We calculated substitution energy and maximum atomic spin moment for 8 point defects in crystals that contain lithium with r2SCAN, running VASP. The values follow.

```
crystal     crystal structure                      defect  substitution energy (eV)  max. spin moment of an atom (μB)
LiLa2FeO6                 R-3  Sc-doped, cell of 40 atoms                      1.57                              2.54
Li3AlGa2O6               C2/m  Ni-doped, cell of 48 atoms                      4.63                              0.94
LiNbO3                    R3c  Zn-doped, cell of 40 atoms                     10.98                              0.71
LiGaO2                   R-3m   N-doped, cell of 28 atoms                      5.29                              0.53
LiO                  P6_3/mmc  Be-doped, cell of 32 atoms                     −1.07                              0.41
Li3PO4                 Pmn2_1   F-doped, cell of 32 atoms                      1.91                              0.29
Li2Se            antifluorite  As-doped, cell of 48 atoms                      3.35                              0.29
NaLiGeTeO6                 R3  In-doped, cell of 40 atoms                      2.75                              0.12
```

At the ends of the substitution energy range stand Be-doped LiO, with −1.07 eV, and Zn-doped LiNbO3, with 10.98 eV. Across these crystals, maximum atomic spin moment and substitution energy appear unrelated.

Defect energies are for neutral defects, with atoms exchanged with the pure elements.